The table lists the work function and mean nearest-neighbour distance of 8 films that contain germanium. All values were calculated with PBE in the unnamed plane-wave code.

| crystal | crystal structure | film | work function (eV) | mean nearest-neighbour distance (Å) |
|---|---|---|---|---|
| Ge2SnPb3C2(11-20) | P3m1 | 10.3 Å | 4.27 | 2.442 |
| TiSiGe(001) | C2/c | 6.5 Å | 3.93 | 2.567 |
| Si3GeC2(100) | I-4m2 | 6.6 Å | 4.40 | 1.945 |
| Ru2SiGe(100) | – | 10 Å, Ge at the surface | 4.57 | 2.451 |
| TiNbGe4(010) | Amm2 | 7.4 Å | 4.47 | 2.600 |
| LaGeSn(100) | I-4m2 | 8.7 Å | 3.07 | 2.845 |
| NiPtSiGe(010) | Pmc2_1 | 11.9 Å | 4.68 | 2.371 |
| CaSiGe(11-20) | R3m | 7.8 Å | 3.20 | 2.606 |

The mean nearest-neighbour distance tends to fall as the work function rises. It is mostly smaller where the work function is larger. Ru2SiGe(100) is an exception. Its work function is larger than that of Si3GeC2(100), 4.57 eV against 4.40 eV. Yet its mean nearest-neighbour distance is larger, 2.451 Å against 1.945 Å.